**Table: effective hole mass and band gap for crystals of 5 elements**

What follows are 8 crystals of 5 elements with their effective hole mass and band gap. Every value comes from our own PBE calculations in CP2K.

| crystal | hole mass (mₑ) | band gap (eV) |
|---|---|---|
| LiTaNbHO6 (R3) | 1.8 | 2.936 |
| TaNbAl2N4O2 (P1) | 2.2 | 2.878 |
| ZrAlIn2BO6 (R3m) | 1.1 | 2.503 |
| Ba4ZrHfTi2O12 (I4/mmm) | 1.2 | 2.157 |
| SrZr2Nb2Pb2O12 (R-3m) | 1.6 | 2.090 |
| Y3ScAl6In2N12 (P31m) | 1.2 | 1.846 |
| Cs4CaSn2PbBr12 (I4/mmm) | 0.2 | 1.344 |
| Al12BiSb2As3P6 (P1) | 0.2 | 0.724 |

The largest band gap belongs to LiTaNbHO6, with 2.936 eV, and the smallest band gap to Al12BiSb2As3P6, with 0.724 eV. Crystals with a larger band gap tend to have a larger effective hole mass as well, though this is a tendency and not a strict rule.

An exception to watch for is ZrAlIn2BO6. Its band gap of 2.503 eV is above the 2.090 eV of SrZr2Nb2Pb2O12, and still its effective hole mass (1.1 mₑ) is smaller than that of SrZr2Nb2Pb2O12 (1.6 mₑ). The 5 crystals that contain oxygen have a mean band gap of 2.513 eV. The others average 1.305 eV.

Band gaps calculated with PBE are usually smaller than measured ones. Not every crystal listed here need exist outside the calculation. Calculations of this kind do not show whether they can all be made, and some exist only on paper.